# Crystals that contain lithium: shear modulus, longitudinal speed of sound and maximum zone-centre phonon frequency without LO shift

This table covers 11 crystals that contain lithium. For each one it gives the shear modulus, longitudinal speed of sound and maximum zone-centre phonon frequency without LO shift. We calculated these with PBE, using Quantum ESPRESSO.

| crystal | structure | shear modulus (GPa) | longitudinal speed of sound (km/s) | max. phonon at Γ, no LO shift (cm⁻¹) |
|---|---|---|---|---|
| NaLi3H4 | Pmmm | 31.21 | 8.45 | 1125.7 |
| LiCdPO4 | I-4 | 21.15 | 4.81 | 969.9 |
| Li2TaSbO6 | R3 | 100.47 | 6.51 | 815.4 |
| Li2NbBiO6 | R-3 | 74.37 | 6.06 | 724.3 |
| LiBeP | P4/nmm | 42.88 | 7.76 | 618.2 |
| LiAgO | P4/mmm | 32.90 | 4.54 | 537.2 |
| Li3Cu | Cu3Au type | 12.15 | 4.32 | 419.0 |
| LiI | wurtzite | 5.27 | 2.55 | 290.9 |
| LiF | rock salt | 46.75 | 7.11 | 272.1 |
| LiCl | rock salt | 20.48 | 5.36 | 168.6 |
| LiBr | rock salt | 16.18 | 3.71 | 142.0 |

The shear modulus and the longitudinal speed of sound tend to rise together. A crystal with a higher shear modulus usually has a higher longitudinal speed of sound too. Li2NbBiO6 and NaLi3H4 go against this trend. The shear modulus of Li2NbBiO6 is higher (74.37 GPa against 31.21 GPa). But its longitudinal speed of sound is lower (6.06 km/s against 8.45 km/s). Some of these crystals exist only on paper. The calculations do not show whether all of them can be made.